Elastic constant C11, minimum optical phonon frequency and minimum direct gap of crystals that contain nitrogen

Below are 8 crystals that contain nitrogen with their elastic constant C11, minimum optical phonon frequency and minimum direct gap. All values were calculated with PBEsol using VASP.

| crystal | C11 (GPa) | min. optical phonon at Γ (cm⁻¹) | minimum direct gap (eV) |
|---|---|---|---|
| HfNF (half-Heusler) | 481 | 256.71 | 4.1 |
| Si5SnN8 (I-4) | 335 | 145.97 | 3.4 |
| ScNO4 (I4_1/amd) | 191 | 51.71 | 3.4 |
| Sr2BN2Cl (R-3m) | 87 | 53.87 | 2.9 |
| Si4GePbN8 (F-43m) | 372 | 167.03 | 1.9 |
| GaN (R-3m) | 306 | 106.64 | 1.2 |
| Al4GaAs3N2 (I-4m2) | 183 | 64.65 | 1.0 |
| Sc3Al3InN7 (I4mm) | 430 | 75.50 | 0.3 |

The elastic constant C11 and the minimum optical phonon frequency broadly move together: crystals with a higher elastic constant C11 generally have a higher minimum optical phonon frequency. For Sc3Al3InN7 and Si5SnN8 the order is different: Sc3Al3InN7 has the higher elastic constant C11 (430 GPa versus 335 GPa), while its minimum optical phonon frequency (75.50 cm⁻¹) is lower than that of Si5SnN8 (145.97 cm⁻¹). The elastic constant C11 of HfNF is the highest in the table, at 481 GPa, and that of Sr2BN2Cl the lowest, at 87 GPa.